# Band gaps of crystals of three elements

Here are calculated band gaps for 8 crystals of three elements. The calculations were done with HSE06+D4 in the unnamed code. Before these calculations, the structures had been relaxed with r2SCAN. I took the mean atomic mass straight from the formula, not from the calculations.

| crystal | structure | band gap (eV) | mean atomic mass (u) |
|---|---|---|---|
| Mg6ZnO7 | R-3m | 5.40 | 23.09 |
| Mg3Zn2O5 | C2/m | 4.64 | 28.37 |
| LiCuCl2 | R-3m | 3.96 | 35.35 |
| LiAgCl2 | R-3m | 4.08 | 46.43 |
| LiAuCl2 | R-3m | 2.26 | 68.70 |
| K3Li3Bi2 | P-6m2 | 0.62 | 69.51 |
| K3Na3Bi2 | P-6m2 | 0.34 | 75.53 |
| K3Au3Bi2 | P-6m2 | 0.00 | 140.77 |

On the whole, band gap falls as mean atomic mass rises in this table, with some exceptions. One exception is LiAgCl2: its mean atomic mass is higher than that of LiCuCl2 (46.43 u against 35.35 u), yet its band gap is larger (4.08 eV against 3.96 eV).